# Distance to the site's neighbours and change in volume per atom for a set of point defects in crystals that contain tellurium

The distance to the site's neighbours and change in volume per atom of 11 point defects in crystals that contain tellurium were obtained from PBEsol calculations run in the unnamed plane-wave code, and the results are tabulated here.

| crystal | crystal structure | defect | mean distance to neighbours (Å) | change in volume (%) |
|---|---|---|---|---|
| Na2Cu2TeO6 | C2/m | V-doped, cell of 44 atoms | 1.91 | -1.86 |
| Cu2GeTeS2 | Imm2 | N-doped, cell of 30 atoms | 1.91 | -3.10 |
| AlAgTe2 | I-42d | P-doped, cell of 32 atoms | 2.37 | -2.32 |
| Ga4SnSb2Te | I-42m | P-doped, cell of 32 atoms | 2.41 | -2.92 |
| HgTe | zinc blende | 12.5% As | 2.57 | -3.36 |
| Mn3Cd2Te5 | R3m | Se-doped, cell of 30 atoms | 2.58 | -1.52 |
| GaCuTe2 | I-42d | 25% Ge | 2.75 | 1.61 |
| Cd4Te2SeS | Pm | Cl-doped, cell of 32 atoms | 2.87 | 2.31 |
| GaInAg2Te4 | I-4 | Sn-doped, cell of 40 atoms | 2.88 | 1.77 |
| Cd5Te2SeS2 | R3m | I-doped, cell of 30 atoms | 3.03 | 3.76 |
| ThSbTe | P4/nmm | La-doped, cell of 24 atoms | 3.29 | 0.47 |

The calculated change in volume per atom was largest for I-doped Cd5Te2SeS2 (3.76 %) and smallest for HgTe with 12.5% As (-3.36 %). In most cases, a larger change in volume per atom went with a larger distance to the site's neighbours. V-doped Na2Cu2TeO6 and HgTe with 12.5% As went against this. With a change in volume per atom of -1.86 %, V-doped Na2Cu2TeO6 exceeded HgTe with 12.5% As, at -3.36 %, yet the distance to the site's neighbours of V-doped Na2Cu2TeO6 was 1.91 Å and thus smaller than the 2.57 Å of HgTe with 12.5% As.